Here are 7 films with (11-20) faces that contain sulfur. Their electron affinity and ionisation energy were calculated with HSE06@PBE in GPAW. All structures had been relaxed with PBEsol before these runs.

\begin{tabular}{lrrrr}
\hline
crystal & crystal structure & film & electron affinity (eV) & ionisation energy (eV) \\
\hline
ZnCd2Te2S(11-20) & P3m1 & 6.5 Å & 3.506 & 5.877 \\
CsLuS2(11-20) & P6\_3/mmc & 5.9 Å & 1.559 & 4.496 \\
Cd2SeS(11-20) & R3m & 6.3 Å & 3.871 & 6.325 \\
CdS(11-20) & wurtzite & 8.3 Å & 3.981 & 6.783 \\
NaBiS2(11-20) & R-3m & 8.0 Å & 2.687 & 5.191 \\
CaMgS2(11-20) & R-3m & 5.7 Å & 2.459 & 4.964 \\
CdZnS2(11-20) & – & 8 Å, S at the surface & 3.658 & 6.869 \\
\hline
\end{tabular}

CdZnS2(11-20) tops the table in ionisation energy with 6.869 eV, while CsLuS2(11-20) sits at the bottom with 4.496 eV. Crystals with a larger electron affinity mostly have a higher ionisation energy too. Cd2SeS(11-20) and CdZnS2(11-20) go against this: Cd2SeS(11-20) has the larger electron affinity (3.871 eV vs 3.658 eV), yet its ionisation energy is lower (6.325 eV vs 6.869 eV). Averaged over the 4 crystals that contain cadmium, the ionisation energy is 6.463 eV, against 4.884 eV for the rest.